The table below collects the calculated ionisation energy and electron affinity of 8 films with (0001) faces, obtained with HSEsol in VASP 6.6.1. Structural relaxation preceded these calculations and was done with r2SCAN.

| crystal | crystal structure | film | ionisation energy (eV) | electron affinity (eV) |
|---|---|---|---|---|
| C(0001) | P6_3/mmc | 4.1 Å, H-capped | 4.73 | 0.9 |
| Y2O3(0001) | P-3m1 | 17.4 Å | 7.42 | 1.8 |
| Na3Bi(0001) | P6_3/mmc | 14.4 Å | 3.17 | 2.7 |
| ScInO3(0001) | R-3 | 19.1 Å | 7.25 | 2.8 |
| Ge(0001) | P6_3/mmc | 13.4 Å, H-capped | 4.67 | 3.8 |
| GeO2(0001) | P3_221 | 9.5 Å | 9.60 | 4.2 |
| Sn3N4(0001) | P6_3/m | 8.6 Å | 6.49 | 5.5 |
| Te(0001) | P3_121 | 6.0 Å | 6.10 | 5.6 |

The ionisation energy ranges from 3.17 eV for Na3Bi(0001) to 9.60 eV for GeO2(0001). Here the electron affinity and the ionisation energy appear to vary independently of each other. Splitting the table, the 3 crystals that contain oxygen average 8.09 eV in ionisation energy, and the rest 5.03 eV.